## Crystals of four elements and their computed shear modulus, minimum optical phonon frequency, elastic constant C13 and elastic constant C33

For 7 crystals of four elements I ran PBEsol calculations in CP2K 2026.2. The table shows the resulting shear modulus, minimum optical phonon frequency, elastic constant C13 and elastic constant C33.

| crystal | shear modulus (GPa) | min. optical phonon at Γ (cm⁻¹) | C13 (GPa) | C33 (GPa) |
|---|---|---|---|---|
| GePbTeSe (P4/mmm) | 32.0 | -126.3 | 6 | 148.07 |
| PtGeTeSe (P4/mmm) | 43.5 | -76.6 | 27 | 210.38 |
| CuGeTeSe (P4/mmm) | 35.4 | -149.1 | 32 | 125.36 |
| BaPd2SbP (P4mm) | 25.7 | 74.4 | 42 | 67.33 |
| AlCd2AuSe4 (I-42m) | 17.0 | 16.9 | 52 | 72.56 |
| BaPd2GeP (P4mm) | 39.0 | 89.3 | 61 | 114.82 |
| Zr2TaNbN4 (P-6m2) | 172.7 | 97.4 | 163 | 598.59 |

In general, the minimum optical phonon frequency and the elastic constant C13 go up together here. Where the minimum optical phonon frequency is higher, the elastic constant C13 tends to be higher too. I'd point to GePbTeSe and CuGeTeSe as one exception. The minimum optical phonon frequency is -126.3 cm⁻¹ for GePbTeSe and -149.1 cm⁻¹ for CuGeTeSe, while the elastic constant C13 is 6 GPa for GePbTeSe and 32 GPa for CuGeTeSe, so the elastic constant C13 of GePbTeSe is lower despite its higher minimum optical phonon frequency. I should point out the negative entries in the table. They are imaginary phonon frequencies, and they show that the structure is not stable in this form.